The volume per atom, density and band gap given here for 10 crystals of space group C2/m that contain oxygen were obtained by calculation, with PBE+D3(BJ) as the method and VASP 6.6.1 as the code.

\begin{tabular}{lrrr}
\hline
crystal & volume per atom (Å³) & density (g/cm³) & band gap (eV) \\
\hline
Sb2Te2O & 26.28 & 6.5 & 0.00 \\
SrBi2O4 & 18.03 & 7.5 & 2.44 \\
Sb4TeSeO4 & 17.52 & 7.2 & 0.00 \\
AgSO3F & 14.68 & 3.9 & 2.66 \\
ZnSnO3 & 13.59 & 5.7 & 1.53 \\
In2Ge2O7 & 13.42 & 5.5 & 1.80 \\
HfTaSi2O8 & 12.32 & 6.1 & 0.00 \\
CdSiO3 & 12.14 & 5.2 & 2.20 \\
SeO3 & 12.13 & 4.3 & 2.11 \\
NiPtO4 & 11.21 & 7.8 & 0.39 \\
\hline
\end{tabular}

In this table, volume per atom and density show no clear relation to each other. Density follows directly from two quantities: the mean atomic mass and the volume per atom. Dividing the first, in u, by the second, in Å³, and multiplying by 1.6605 yields the density in g/cm³.